A table of crystals of space group Pm-3m that contain carbon with their formation energy, density and lattice parameter a

We consider 12 crystals of space group Pm-3m that contain carbon. Their formation energy, density and lattice parameter a, given in the table, are results of LDA calculations carried out in SIESTA 5.4.2. The mean atomic mass in the table is not a result of the calculations. It follows directly from the chemical formula.

| crystal | mean atomic mass (u) | formation energy (eV/atom) | density (g/cm³) | a (Å) |
|---|---|---|---|---|
| HfTa3CN3 | 96.92 | -1.5573 | 15.1 | 4.397 |
| Hf3TaC4 | 95.56 | -1.0155 | 13.7 | 4.524 |
| Nb4C3N | 52.71 | -0.9005 | 8.1 | 4.417 |
| Sc3TlC | 70.25 | -0.7568 | 6.6 | 4.461 |
| Ca3SeC | 42.24 | -0.7184 | 3.1 | 4.822 |
| Ca3CS | 32.86 | -0.7014 | 2.5 | 4.778 |
| Ca3TeC | 51.97 | -0.6977 | 3.7 | 4.888 |
| Sc3AlC | 34.77 | -0.6600 | 3.3 | 4.432 |
| Y3TlC | 96.62 | -0.5939 | 7.1 | 4.824 |
| Hf3AlC | 114.89 | -0.5411 | 11.3 | 4.384 |
| Nb3WC4 | 63.83 | -0.4493 | 9.9 | 4.403 |
| NbW3C4 | 86.56 | -0.0498 | 14.0 | 4.352 |

- The lattice parameter a and the density tend to move in opposite directions: where the lattice parameter a is larger, the density is mostly lower.
- Consider, as a counterexample, Hf3TaC4 and Nb4C3N. The lattice parameter a is 4.524 Å for Hf3TaC4 and 4.417 Å for Nb4C3N, whereas the density is 13.7 g/cm³ and 8.1 g/cm³, so the density of Hf3TaC4 is higher despite its larger lattice parameter a.
- Of the crystals in the table, Ca3TeC has the largest lattice parameter a, at 4.888 Å, and NbW3C4 the smallest, at 4.352 Å.

The volumes from LDA are usually a little smaller than the measured values, and the densities correspondingly a little too high.